For 13 point defects in crystals that contain iron, the maximum shift of a host atom and outward shift of the neighbours listed here were obtained from calculations with MEAM, carried out in LAMMPS 22 Jul 2025.

```
crystal   crystal structure                                                defect  max. shift of a host atom (Å)  mean outward shift of neighbours (Å)
FePd3            Cu3Au type                   Fe-on-Pd antisite, cell of 32 atoms                           0.04                                 −0.01
Al3Fe5                Im-3m                   Fe-on-Al antisite, cell of 32 atoms                           0.07                                  0.03
Fe3Co2               I4/mmm    Co-on-Fe antisite (next to 8 Co), cell of 25 atoms                           0.04                                 −0.04
FePt                 P4/mmm                   Fe-on-Pt antisite, cell of 32 atoms                           0.02                                 −0.02
MnFeNi                 I4mm                          Mn vacancy, cell of 53 atoms                           0.03                                 −0.01
FeCo4                I4/mmm  Co vacancy (next to 8 Co and 4 Fe), cell of 24 atoms                           0.03                                 −0.02
FeCo                   C2/m  Fe vacancy (next to 6 Co and 2 Fe), cell of 23 atoms                           0.10                                 −0.08
Fe3Co2Ni             P4/mmm  Fe vacancy (next to 8 Co and 6 Fe), cell of 23 atoms                           0.11                                 −0.05
FePd              NiAs type                   Pd-on-Fe antisite, cell of 36 atoms                           0.03                                  0.02
Fe5Co3                Im-3m           Fe vacancy (next to 8 Fe), cell of 31 atoms                           0.08                                 −0.08
MnFe2Ni5               C222                          Fe vacancy, cell of 31 atoms                           0.08                                 −0.02
Fe4Co                  I4/m                   Fe-on-Co antisite, cell of 25 atoms                           0.01                                  0.01
AlFe3                 Fm-3m                          Al vacancy, cell of 31 atoms                           0.09                                 −0.09
```

The outward shift of the neighbours ranges from −0.09 Å for the Al vacancy in AlFe3 to 0.03 Å for the Fe-on-Al antisite in Al3Fe5. A tendency is apparent: the maximum shift of a host atom is mostly smaller in those crystals where the outward shift of the neighbours is larger. Compare the Fe-on-Al antisite in Al3Fe5 and the Fe-on-Pt antisite in FePt: the outward shift of the neighbours is larger for the Fe-on-Al antisite in Al3Fe5 (0.03 Å against −0.02 Å), whereas the maximum shift of a host atom of the Fe-on-Al antisite in Al3Fe5 is larger (0.07 Å against 0.02 Å). This does not follow the tendency.